**Crystals of space group P2_1/c that contain oxygen: shear modulus, bulk modulus and formation energy**

The table below lists the shear modulus, bulk modulus and formation energy of 14 crystals of space group P2_1/c that contain oxygen, calculated with MACE-MPA-0 in MACE 0.3.16.

| crystal | shear modulus (GPa) | bulk modulus (GPa) | formation energy (eV/atom) |
|---|---|---|---|
| Sn2As2O7 | 17 | 19 | -1.4074 |
| Ca2Bi2O5 | 18 | 45 | -2.1218 |
| NbRuO4 | 61 | 207 | -1.9238 |
| CaSc2ZrO6 | 62 | 106 | -3.3547 |
| TaIrO4 | 91 | 262 | -1.8461 |
| ScAl2InO6 | 60 | 127 | -2.7497 |
| La2YScO6 | 67 | 146 | -3.6506 |
| TaRuO4 | 91 | 250 | -1.9634 |
| La2ScGaO6 | 74 | 159 | -3.2650 |
| SiGeO4 | 165 | 243 | -2.2734 |
| BaPO3 | 16 | 37 | -2.7911 |
| BaSc2ZrO6 | 39 | 98 | -3.3235 |
| SrSc2ZrO6 | 39 | 89 | -3.3283 |
| CaMgO4 | 41 | 111 | -1.9589 |

Knowing the bulk modulus of a crystal in this table tells you little about its formation energy.